Listed below are the layer spacing, effective electron mass and electron affinity of 10 sheets that contain oxygen. The values were calculated with VASP at the PBE+D3(BJ) level.

```
crystal       form  layer spacing (Å)  electron mass (mₑ)  electron affinity (eV)
Mg4H2O5   2 layers              11.92                0.91                    0.99
LaIO      2 layers               9.08                0.63                    3.18
Ti2CO2    3 layers               5.93                0.47                    5.76
ZrHfO4    2 layers               4.68                1.52                    3.45
CdH2O2    2 layers               4.62                0.34                    2.38
MgCdH4O4  2 layers               4.62                0.45                    1.64
MgH2O2    3 layers               4.61                0.81                    1.04
NiO2      2 layers               4.46                0.91                    7.01
LiIO4     2 layers               2.99                0.83                    6.41
Hg3B2O6   2 layers               2.36                0.85                    3.57
```

The upper end of the effective electron mass range is occupied by ZrHfO4 (1.52 mₑ) and the lower end by CdH2O2 (0.34 mₑ). For the crystals considered here, electron affinity and effective electron mass vary largely independently of each other.